For each of 8 films that contain barium, the table shows the electron affinity, ionisation energy and band gap. These are calculated values (HISS, the unnamed code). Relaxation of the structures was done separately, with HSE06.

<table>
<tr><th>crystal</th><th>crystal structure</th><th>film</th><th>electron affinity (eV)</th><th>ionisation energy (eV)</th><th>band gap (eV)</th></tr>
<tr><td>Ba2ZnAsN(010)</td><td>P2_1/m</td><td>6.2 Å</td><td>2.48</td><td>3.351</td><td>0.9</td></tr>
<tr><td>Ba3ZnN2O(110)</td><td>P4/mmm</td><td>14.4 Å</td><td>1.46</td><td>3.031</td><td>1.6</td></tr>
<tr><td>Ba2HfSe4(100)</td><td>I4/mmm</td><td>12.8 Å</td><td>3.42</td><td>5.115</td><td>1.7</td></tr>
<tr><td>BaTiS4(001)</td><td>C2/c</td><td>8.3 Å</td><td>3.33</td><td>6.070</td><td>2.7</td></tr>
<tr><td>BaY2NiO5(100)</td><td>Immm</td><td>5.6 Å</td><td>1.57</td><td>5.225</td><td>3.7</td></tr>
<tr><td>Ba3MoO6(010)</td><td>C2/m</td><td>6.0 Å</td><td>1.46</td><td>5.603</td><td>4.1</td></tr>
<tr><td>Ba2CuP2O8(001)</td><td>C2/m</td><td>13.2 Å</td><td>2.64</td><td>7.364</td><td>4.7</td></tr>
<tr><td>BaMoO4(001)</td><td>I4_1/a</td><td>12.6 Å</td><td>2.33</td><td>8.684</td><td>6.4</td></tr>
</table>

Crystals with a larger band gap tend to have a higher ionisation energy as well. Ba3ZnN2O(110) and Ba2ZnAsN(010) run the other way. The band gap of Ba3ZnN2O(110), at 1.6 eV, is larger than the 0.9 eV of Ba2ZnAsN(010), yet the ionisation energy of Ba3ZnN2O(110) is lower, at 3.031 eV against 3.351 eV.